## Calculated effective electron mass and band gap for crystals of space group C2/m

Calculated with PBEsol in GPAW: effective electron mass and band gap of 12 crystals of space group C2/m. The mean atomic mass is not a calculated result. It follows from the formula.

| crystal | electron mass (mₑ) | band gap (eV) | mean atomic mass (u) |
|---|---|---|---|
| NaLiS2 | 0.537 | 1.335 | 23.5 |
| Si6GeSnO16 | 0.404 | 3.419 | 25.7 |
| Na6LiCuS4 | 0.346 | 2.083 | 28.1 |
| Li3Cu2Cl5 | 0.516 | 1.595 | 32.5 |
| Zn2As2O7 | 0.279 | 1.931 | 35.7 |
| Sr2MgB2S6 | 0.798 | 1.506 | 37.6 |
| CaCdF4 | 0.521 | 4.241 | 38.1 |
| ScTaO4 | 0.930 | 3.547 | 48.3 |
| YS2 | 0.397 | 1.697 | 51.0 |
| Na2Ag3Cl5 | 0.315 | 1.570 | 54.7 |
| Na3Li3CdBr8 | 0.373 | 3.277 | 56.1 |
| RbK5Br6 | 0.369 | 4.326 | 63.4 |

No clear link between mean atomic mass and effective electron mass appears here. 0.930 mₑ for ScTaO4 is the largest effective electron mass listed. The smallest is 0.279 mₑ, for Zn2As2O7.